12 point defects in crystals that contain iridium were calculated with PBEsol in VASP. The table gives their substitution energy, change in volume per atom and distance to the site's neighbours.

| crystal | crystal structure | defect | substitution energy (eV) | change in volume (%) | mean distance to neighbours (Å) |
|---|---|---|---|---|---|
| Hf4CoIr3Sb4 | P-43m | Te-doped, cell of 24 atoms | 1.23 | 0.31 | 2.95 |
| PtIrMo6 | Pm-3 | Au-doped, cell of 32 atoms | 0.82 | 0.40 | 2.79 |
| Ir3W | P6_3/mmc | Mo-doped, cell of 24 atoms | 0.03 | -0.11 | 2.73 |
| InIr3 | Cu3Au type | Zn-doped, cell of 32 atoms | -0.13 | -1.01 | 2.72 |
| SrIr2 | cubic Laves | Ru-doped, cell of 24 atoms | 0.90 | 0.30 | 2.68 |
| PdIrGe | P4/nmm | Ru-doped, cell of 24 atoms | 0.43 | 0.04 | 2.67 |
| Li2GaIr | F-43m | Hg-doped, cell of 32 atoms | 1.42 | 2.20 | 2.67 |
| Co3IrSi3Ge | R3 | Ru-doped, cell of 32 atoms | -0.01 | -0.16 | 2.60 |
| Al4CuIr | I422 | Ru-doped, cell of 24 atoms | 0.69 | -0.13 | 2.55 |
| PtIrO4 | Cmmm | Cl-doped, cell of 24 atoms | 2.97 | 4.39 | 2.16 |
| BaIr2B2 | I4/mmm | C-doped, cell of 25 atoms | 1.65 | -0.83 | 2.09 |
| IrO2 | Pa-3 | Nb-doped, cell of 24 atoms | -5.69 | 1.29 | 2.02 |

The distance to the site's neighbours is largest for Te-doped Hf4CoIr3Sb4 at 2.95 Å and smallest for Nb-doped IrO2 at 2.02 Å. No clear relation between change in volume per atom and distance to the site's neighbours appears in this table. Energies are given for neutral defects, with atoms exchanged with the pure elements.